Using r2SCAN in the unnamed plane-wave code, minimum direct gap and formation energy were calculated for 9 crystals that contain niobium, and the table gives the results. Mean atomic masses are taken from the formula and are not results of the calculations.

```json
[
  {"crystal": "Y3NbO7", "structure": "Pnma", "minimum direct gap (eV)": 3.49, "formation energy (eV/atom)": -3.643, "mean atomic mass (u)": 42.9},
  {"crystal": "LiLaNb2O7", "structure": "I-4m2", "minimum direct gap (eV)": 2.31, "formation energy (eV/atom)": -3.069, "mean atomic mass (u)": 40.3},
  {"crystal": "Li2TaNbO6", "structure": "C2", "minimum direct gap (eV)": 4.32, "formation energy (eV/atom)": -2.806, "mean atomic mass (u)": 38.4},
  {"crystal": "NbO2", "structure": "I4_1/a", "minimum direct gap (eV)": 0.79, "formation energy (eV/atom)": -2.791, "mean atomic mass (u)": 41.6},
  {"crystal": "NbInO4", "structure": "Cmmm", "minimum direct gap (eV)": 2.53, "formation energy (eV/atom)": -2.455, "mean atomic mass (u)": 45.3},
  {"crystal": "NbGaO4", "structure": "P-4m2", "minimum direct gap (eV)": 2.68, "formation energy (eV/atom)": -2.455, "mean atomic mass (u)": 37.8},
  {"crystal": "TaNb2BiO10", "structure": "Amm2", "minimum direct gap (eV)": 1.97, "formation energy (eV/atom)": -2.275, "mean atomic mass (u)": 52.6},
  {"crystal": "MgNb2S4", "structure": "Pnnm", "minimum direct gap (eV)": 1.13, "formation energy (eV/atom)": -1.469, "mean atomic mass (u)": 48.3},
  {"crystal": "NbAgN2", "structure": "R-3m", "minimum direct gap (eV)": 1.21, "formation energy (eV/atom)": -0.491, "mean atomic mass (u)": 57.2}
]
```

- Of the crystals in the table, NbAgN2 has the highest formation energy, −0.491 eV/atom, and Y3NbO7 the lowest formation energy, −3.643 eV/atom.
- On the whole, the crystals with a higher formation energy are also those with a higher mean atomic mass, with some exceptions.
- NbGaO4 runs against this: its formation energy is higher than that of Y3NbO7 (−2.455 eV/atom against −3.643 eV/atom), yet its mean atomic mass, 37.8 u, is lower than the 42.9 u of Y3NbO7.

These calculations say nothing about whether each crystal can be made, and a few exist only on paper.